The density of states near the Fermi level, net spin moment per atom and degree of spin polarisation near the Fermi level of 8 crystals that contain indium follow. They were calculated with FLEUR, using PW91. A relaxation with PBEsol preceded these calculations. Mean atomic mass comes from the chemical formula alone, not from the calculations.

| crystal | DOS within 0.2 eV of the Fermi level (states/eV per atom) | net moment per atom (μB) | degree of spin polarisation (%) | mean atomic mass (u) |
|---|---|---|---|---|
| Li2TmIn (Heusler) | 2.3 | 0.4 | 83.2 | 74 |
| TmInAg2 (Heusler) | 3.4 | 0.3 | 86.4 | 125 |
| InCo (CsCl type) | 0.6 | 0.2 | 28.3 | 87 |
| InCo2Ni (Cmmm) | 1.5 | 0.7 | 74.2 | 73 |
| TmInAu2 (Heusler) | 3.3 | 0.3 | 86.5 | 169 |
| In2Fe3Mo3 (R-3m) | 1.0 | 0.5 | 2.3 | 86 |
| InCo2Ni (I4/mmm) | 1.3 | 0.8 | 72.6 | 73 |
| InCoCu (P6_3/mmc) | 0.6 | 0.4 | 35.2 | 79 |

As a rule, the net spin moment per atom is smaller where the mean atomic mass is higher. The rule is not strict. An exception: TmInAu2 has a higher mean atomic mass than InCo (169 u against 87 u). Its net spin moment per atom is larger all the same (0.3 μB against 0.2 μB).